## Computed interlayer binding energy and layer spacing for sheets that contain tellurium

For 8 sheets that contain tellurium, the table lists the interlayer binding energy and layer spacing as computed with rVV10. I ran all calculations in the unnamed code.

```
crystal                                 form  binding energy of the two layers (J/m²)  layer spacing (Å)
GePbTeSe2               parallel, Se over Te                                     0.58               9.99
WTeSe             parallel, Se over a hollow                                     0.43               6.90
As2Te2S                  parallel, Te over S                                     0.42               9.72
SnSb2Te4    turned 180°, Te over a deeper Te                                     0.41              14.23
SnBiSbTe4            turned 180°, Te over Bi                                     0.40              14.29
GeBi2Te3Se              parallel, Se over Bi                                     0.35              14.42
GaGeSbTe4               parallel, Te over Te                                     0.34              14.76
BiSbTeSe2               parallel, Se over Se                                     0.24              10.86
```

In terms of layer spacing, GaGeSbTe4 (14.76 Å) and WTeSe (6.90 Å) mark the two ends of the set. Across the table, the layer spacing and the interlayer binding energy broadly move in opposite directions. An exception: SnBiSbTe4 has a larger layer spacing than BiSbTeSe2 (14.29 Å against 10.86 Å), yet its interlayer binding energy of 0.40 J/m² is higher than the 0.24 J/m² of BiSbTeSe2. I find a mean layer spacing of 13.54 Å for the 4 crystals that contain antimony, and of 10.26 Å for all others.